### Elastic constant C44 and longitudinal speed of sound of crystals that contain phosphorus

Below are the elastic constant C44 and longitudinal speed of sound for 13 crystals that contain phosphorus. All values were calculated with PET-MAD-S 1.6 using UPET 0.3.1.

| crystal | C44 (GPa) | longitudinal speed of sound (km/s) |
|---|---|---|
| Li2SbPO6 (R-3) | 155.16 | 8.5 |
| B4Sb2AsP (P3m1) | 85.14 | 7.0 |
| YP (rock salt) | 45.05 | 6.1 |
| In8Sb3As2P3 (P3m1) | 20.68 | 4.0 |
| TlSiP (R3m) | 27.66 | 4.3 |
| AlGa2Sb2P (P3m1) | 29.62 | 4.6 |
| In4As2PN (R3m) | 25.31 | 4.4 |
| Ba2AuP (Heusler) | 16.64 | 3.2 |
| Zr2Ge2PBr (P4mm) | 68.38 | 5.4 |
| Al2GaP3 (I-4m2) | 62.45 | 7.0 |
| KSnPBr2 (P-6m2) | 14.10 | 3.6 |
| K4PCl (P-6m2) | 8.71 | 3.5 |
| CdPbP2 (R3m) | 19.00 | 3.8 |

A higher longitudinal speed of sound mostly goes with a higher elastic constant C44 in this table. YP goes against this tendency. Its longitudinal speed of sound is higher than that of Zr2Ge2PBr (6.1 km/s against 5.4 km/s), yet its elastic constant C44, 45.05 GPa, is lower than the 68.38 GPa of Zr2Ge2PBr. Looking at the elastic constant C44 column, the highest value belongs to Li2SbPO6 (155.16 GPa) and the lowest to K4PCl (8.71 GPa). Grouping the crystals helps here: the 4 that contain antimony have a mean elastic constant C44 of 72.65 GPa, the rest a mean of 31.92 GPa.

Not all of these crystals are necessarily possible to make, and some exist only on paper. Calculations like these cannot settle that question.